For 8 crystals that contain hafnium, the density, formation energy and volume per atom given here come from PET-OMat-S calculations run in UPET. The mean atomic mass needs no calculation of the crystal and is derived from the formula alone.

| crystal | structure | mean atomic mass (u) | density (g/cm³) | formation energy (eV/atom) | volume per atom (Å³) |
|---|---|---|---|---|---|
| Ba2HfSe2S2 | I4/mmm | 96.5 | 5.473 | -1.89 | 29.27 |
| BaHfH6 | R-3m | 40.2 | 7.144 | -0.17 | 9.35 |
| ZrHfSi2 | Pmm2 | 81.5 | 7.402 | -0.55 | 18.28 |
| Hf3P2Se3 | P-62m | 104.3 | 8.260 | -0.88 | 20.97 |
| ZrHfPd2Sn2 | P-4m2 | 120.0 | 9.233 | -0.76 | 21.58 |
| BaSrHf2Pt4Bi4 | R3m | 183.2 | 11.059 | -0.70 | 27.50 |
| HfGaAu | half-Heusler | 148.4 | 12.028 | -0.50 | 20.49 |
| Hf2Ag | Cmmm | 155.0 | 12.645 | 0.10 | 20.35 |

As a rule, though not strictly, mean atomic masses and densities rise together in this table. Compare Ba2HfSe2S2 with BaHfH6: the mean atomic mass is 96.5 u against 40.2 u, while the density is 5.473 g/cm³ against 7.144 g/cm³, so the density of Ba2HfSe2S2 is lower despite its higher mean atomic mass. Ba2HfSe2S2 is less dense than BaHfH6 although its atoms are heavier. They take up more room, with a volume per atom of 29.27 Å³ against 9.35 Å³, and since density is mean atomic mass divided by volume per atom, this accounts for the difference.